# Table of maximum shift of a host atom and outward shift of the neighbours for zinc vacancies

For 18 zinc vacancies, the maximum shift of a host atom and outward shift of the neighbours were computed with PBE using Quantum ESPRESSO, and the results are collected in the following table.

```
crystal     crystal structure                                                               defect  max. shift of a host atom (Å)  mean outward shift of neighbours (Å)
MgZn3O4                   R3m                           Zn vacancy (site 3 of 3), cell of 31 atoms                            0.2                                  0.17
ZnSnAs2                  P3m1                                         Zn vacancy, cell of 35 atoms                            0.2                                 -0.17
Zn6Te2Se3S               P3m1                           Zn vacancy (site 5 of 6), cell of 35 atoms                            0.2                                  0.10
ZnO                       R3m  Zn vacancy, +1% biaxial strain in the (111) plane, cell of 31 atoms                            0.2                                  0.22
Zn5Cd                   P-6m2                           Zn vacancy (site 2 of 3), cell of 23 atoms                            0.3                                 -0.08
Zn2CdS3                  P3m1                           Zn vacancy (site 2 of 4), cell of 35 atoms                            0.1                                  0.03
ZnS               zinc blende                                         Zn vacancy, cell of 31 atoms                            0.1                                 -0.04
MgZn2CdO4                P3m1                           Zn vacancy (site 4 of 4), cell of 47 atoms                            0.4                                  0.38
Zn4SeS3                  P3m1                           Zn vacancy (site 2 of 4), cell of 31 atoms                            0.2                                 -0.07
Zn                        hcp                                         Zn vacancy, cell of 35 atoms                            0.2                                 -0.09
Zn2SeS                   P3m1                  Zn vacancy (next to 1 S and 3 Se), cell of 35 atoms                            0.1                                 -0.12
ZnCdHgS3                 P3m1                           Zn vacancy (site 1 of 2), cell of 35 atoms                            0.3                                  0.14
Zn3Cd2SeS4                R3m                           Zn vacancy (site 3 of 3), cell of 29 atoms                            0.1                                  0.10
LaZnSbO                P4/nmm                                         Zn vacancy, cell of 31 atoms                            0.2                                 -0.12
ZnTe                 wurtzite                                         Zn vacancy, cell of 35 atoms                            0.2                                 -0.15
ZnAu                CsCl type                                         Zn vacancy, cell of 31 atoms                            0.0                                 -0.05
ZnBeO2                   P3m1                                         Zn vacancy, cell of 35 atoms                            0.1                                  0.01
Ti2Zn                  I4/mmm                                         Zn vacancy, cell of 26 atoms                            0.1                                 -0.01
```

No tendency linking the outward shift of the neighbours to the maximum shift of a host atom could be identified from these data. Averaged over the 5 crystals that contain oxygen, the outward shift of the neighbours is 0.13 Å. For the remaining crystals the mean is -0.03 Å. The outward shifts of the neighbours range from -0.17 Å for the Zn vacancy in ZnSnAs2 to 0.38 Å for the Zn vacancy in MgZn2CdO4.